Volume per atom and band gap of crystals of three elements

Calculated values of the volume per atom and band gap for 15 crystals of three elements are summarized below. The calculations used r2SCAN+D3(BJ) as implemented in VASP 6.6.1.

| crystal | structure | volume per atom (Å³) | band gap (eV) |
|---|---|---|---|
| H10C15O2 | P-1 | 9.091 | 1.9 |
| TaMoS4 | C2/m | 18.677 | 0.0 |
| AgGaS2 | R3m | 18.710 | 1.0 |
| MgSiP2 | I-42d | 20.471 | 1.6 |
| NbW3Se8 | Imm2 | 20.845 | 0.0 |
| NbWSe4 | Cm | 21.090 | 0.0 |
| VGe2Sb | P3m1 | 22.550 | 0.0 |
| AlInP2 | P-4m2 | 22.609 | 1.9 |
| HfPtSe4 | C2/m | 23.671 | 0.2 |
| Ga2In4Se9 | C2/m | 25.660 | 0.9 |
| Ga4TeSe3 | P3m1 | 25.959 | 1.0 |
| SnSeS | Pc | 29.457 | 1.8 |
| TaI2Cl2 | Immm | 30.322 | 1.4 |
| Bi4Te3Se3 | C2/m | 32.048 | 0.6 |
| BaAgBi | P6_3/mmc | 32.618 | 0.0 |

Of all entries, BaAgBi shows the largest volume per atom and H10C15O2 the smallest, at 32.618 Å³ and 9.091 Å³ respectively. Sorting the crystals by band gap does not bring any clear order into their volumes per atom.